This page collects calculated density of states near the Fermi level and density for 12 crystals of space group Cm. The calculations used optB88-vdW in CP2K.

| crystal | DOS within 0.2 eV of the Fermi level (states/eV per atom) | density (g/cm³) |
|---|---|---|
| ZrMoS4 | 0.624 | 4.335 |
| NbMoS4 | 0.494 | 4.620 |
| HfMoS4 | 0.559 | 5.598 |
| VWS4 | 0.484 | 5.671 |
| Ga2Ge2Te5 | 0.364 | 5.721 |
| Sn5C3 | 0.234 | 6.037 |
| ReW2S6 | 0.537 | 7.588 |
| ReMoSe4 | 0.482 | 7.764 |
| ReMoTe4 | 0.438 | 8.042 |
| W2MoSi5Ge | 0.118 | 8.816 |
| TiW3Si5 | 0.374 | 9.338 |
| HfW3Si5 | 0.351 | 10.532 |

- ZrMoS4 has the highest density of states near the Fermi level here (0.624 states/eV per atom). W2MoSi5Ge has the lowest (0.118 states/eV per atom).
- A higher density mostly goes with a lower density of states near the Fermi level here.
- ReMoSe4 breaks the pattern when set beside Ga2Ge2Te5. Its density is higher (7.764 g/cm³ against 5.721 g/cm³). Its density of states near the Fermi level, however, is higher (0.482 states/eV per atom against 0.364 states/eV per atom).
- The mean density of states near the Fermi level is 0.540 states/eV per atom for the 5 crystals that contain sulfur. It is 0.337 states/eV per atom for all other entries.